## Calculated maximum atomic spin moments for crystals of space group F-43m

The table lists maximum atomic spin moments for 9 crystals of space group F-43m, calculated with LDA in SIESTA. The crystal structures had been relaxed with PBEsol before these calculations. The column for mean atomic mass is taken from the formula, not from the calculations.

| crystal | max. spin moment of an atom (μB) | mean atomic mass (u) |
|---|---|---|
| Cr4FeCuS8 | 2.832 | 41.7 |
| TiNi4SiO8 | 1.498 | 31.3 |
| TiNi4SnO8 | 1.488 | 37.8 |
| TaCoNiRu | 1.462 | 99.9 |
| TiNi4PbO8 | 1.397 | 44.1 |
| AlCoCuRu | 0.878 | 62.6 |
| AlCoCuIr | 0.743 | 85.4 |
| NiCu2Pt | 0.312 | 95.2 |
| TiNbCo4 | 0.000 | 62.8 |

Cr4FeCuS8 tops the table in maximum atomic spin moment with 2.832 μB, while TiNbCo4 comes last with 0.000 μB. The mean atomic mass and the maximum atomic spin moment tend to move in opposite directions: a higher mean atomic mass usually comes with a smaller maximum atomic spin moment.

Compare TaCoNiRu with TiNbCo4. With 99.9 u, TaCoNiRu has a higher mean atomic mass than TiNbCo4 (62.8 u), and still its maximum atomic spin moment of 1.462 μB is larger than that of TiNbCo4, which is 0.000 μB. A mean maximum atomic spin moment of 0.771 μB holds for the 4 crystals that contain cobalt, compared with 1.505 μB for the others. Whether all of these crystals can be made is not something these calculations tell us, and some are known only on paper.